## Calculated Young's modulus and bulk modulus for elemental crystals

This table holds Young's modulus and bulk modulus for 7 elemental crystals, each obtained from SevenNet-l3i5 calculations run in SevenNet.

```
crystal	Young's modulus (GPa)	bulk modulus (GPa)
Te (P3_121)	17	25.4
W (bcc)	248	321.6
Ti (P6/mmm)	51	93.0
Ge (diamond)	70	60.1
Pd (fcc)	144	166.2
Ge (Ia-3)	37	50.4
Ge (I4_1/amd)	37	61.4
```

Crystals with a higher bulk modulus mostly have a higher Young's modulus as well. Counterexample: Ti, bulk modulus 93.0 GPa, Young's modulus 51 GPa, against Ge (diamond), bulk modulus 60.1 GPa, Young's modulus 70 GPa. The bulk modulus is higher for Ti, the Young's modulus lower.